Below are 9 crystals of three elements with their minimum optical phonon frequency, band gap, volume per atom and density. All values were calculated with vdW-DF-cx using SIESTA.

```
crystal,structure,min. optical phonon at Γ (cm⁻¹),band gap (eV),volume per atom (Å³),density (g/cm³)
HfTa3C4,Pm-3m,147.0,0.00,11.31,14.124
Cu2CN2,I4/mmm,31.4,0.34,12.14,4.572
InWO4,Cmmm,71.4,0.00,12.31,8.156
HfNiGe,half-Heusler,189.0,0.63,16.44,10.431
AlIn2As3,P-3m1,53.3,0.00,22.01,6.053
InCuSe2,P3m1,34.0,0.00,25.16,5.548
AlInAs2,R3m,54.0,0.49,26.15,4.630
LiAsBr4,C2/m,55.0,1.89,26.72,4.158
Cs3BrCl2,Immm,39.5,4.72,43.65,3.484
```

Minimum optical phonon frequency ranges from 31.4 cm⁻¹ for Cu2CN2 to 189.0 cm⁻¹ for HfNiGe. As a rule, a higher minimum optical phonon frequency goes with a higher density, though not in every case. LiAsBr4 goes against this: its minimum optical phonon frequency is higher than that of InCuSe2 (55.0 cm⁻¹ against 34.0 cm⁻¹), yet its density is lower (4.158 g/cm³ against 5.548 g/cm³).